On the distance to the site's neighbours, change in volume per atom and substitution energy of point defects in crystals that contain oxygen

For 9 point defects in crystals that contain oxygen I calculated the distance to the site's neighbours, change in volume per atom and substitution energy with SevenNet-l3i5, using SevenNet 0.13.0, and the following table sets out the results.

| crystal | crystal structure | defect | mean distance to neighbours (Å) | change in volume (%) | substitution energy (eV) |
|---|---|---|---|---|---|
| Li2O | R-3m | Cd-doped, +1.6% biaxial strain in the (111) plane, cell of 24 atoms | 2.240 | 8.79 | 3.5 |
| Al4Bi2O9 | Pbam | Cd-doped, cell of 30 atoms | 2.250 | 6.68 | 7.0 |
| BaTiB2O6 | R-3 | Zr-doped, cell of 40 atoms | 2.098 | 2.34 | −0.9 |
| ScAlIn2O6 | R3 | Pb-doped, cell of 40 atoms | 2.324 | 1.72 | 7.2 |
| Ba2SrSn3O9 | P-3m1 | N-doped, cell of 30 atoms | 2.119 | 0.90 | 4.9 |
| Mg3Zn5O8 | P3m1 | Ga-doped, cell of 48 atoms | 1.903 | 0.12 | −0.3 |
| Ag2O | Pn-3m | N-doped, cell of 24 atoms | 2.045 | 0.00 | 2.9 |
| Ta2O5 | Cmmm | Re-doped, cell of 28 atoms | 1.956 | −0.81 | 5.4 |
| Ga2O3 | C2/m | Al-doped, cell of 30 atoms | 1.795 | −0.85 | −2.8 |

At one end of the range in substitution energy stands Pb-doped ScAlIn2O6 with 7.2 eV, at the other Al-doped Ga2O3 with −2.8 eV. On the whole, crystals with a larger distance to the site's neighbours also have a higher substitution energy, though the rule is not strict. Compare Cd-doped Li2O and Re-doped Ta2O5. The distance to the site's neighbours is 2.240 Å for Cd-doped Li2O and 1.956 Å for Re-doped Ta2O5, the substitution energy 3.5 eV and 5.4 eV. Here the crystal with the larger distance to the site's neighbours has the lower substitution energy, contrary to the trend.